# Crystals that contain phosphorus compared by density and volume per atom

The table lists the density and volume per atom of 20 crystals that contain phosphorus, calculated with PBE in the unnamed plane-wave code. The mean atomic mass is not a result of the calculations but follows from the formula.

| crystal | mean atomic mass (u) | density (g/cm³) | volume per atom (Å³) |
|---|---|---|---|
| Al2P (Pmmm) | 28 | 2.29 | 20.52 |
| B5P (P3m1) | 14 | 2.37 | 9.93 |
| Al3BP4 (P-4m2) | 27 | 2.43 | 18.44 |
| Al2BP3 (P6_3mc) | 26 | 2.45 | 17.81 |
| Al5GaP6 (P31m) | 33 | 2.59 | 20.89 |
| Sc2AlP3 (P-4m2) | 35 | 2.67 | 21.75 |
| Al4B3P (P-3m1) | 21 | 2.99 | 11.91 |
| ScB2P3 (P4/mmm) | 27 | 3.01 | 14.67 |
| Ga3InAsP (P6mm) | 72 | 3.48 | 34.24 |
| VBe2P3 (P-3m1) | 27 | 3.50 | 12.79 |
| Ga2P3 (Pm-3m) | 46 | 3.59 | 21.49 |
| As2P3 (P-3m1) | 49 | 3.88 | 20.80 |
| CdSiP2 (chalcopyrite) | 51 | 3.88 | 21.67 |
| Lu2Si3P (P4/mmm) | 78 | 3.95 | 32.62 |
| GaP2 (Pnnm) | 44 | 3.96 | 18.41 |
| As3P (R3) | 64 | 4.56 | 23.29 |
| FeP3 (Cu3Au type) | 37 | 4.68 | 13.19 |
| Zr2P3 (P-3m1) | 55 | 4.73 | 19.34 |
| BiP2 (fluorite) | 90 | 5.92 | 25.35 |
| Ni2HgP2 (I4/mmm) | 76 | 8.58 | 14.71 |

Al2P shows the lowest density, 2.29 g/cm³, and Ni2HgP2 the highest, 8.58 g/cm³. The table shows a tendency for the density to increase with the mean atomic mass. Ga3InAsP breaks the pattern relative to FeP3. Its mean atomic mass is higher (72 u against 37 u), and still its density is lower (3.48 g/cm³ against 4.68 g/cm³). Although the atoms of Ga3InAsP are heavier, Ga3InAsP is the less dense crystal because they take up more room: 34.24 Å³ per atom against 13.19 Å³ for FeP3. Density is mean atomic mass divided by volume per atom, so the larger volume outweighs the extra mass.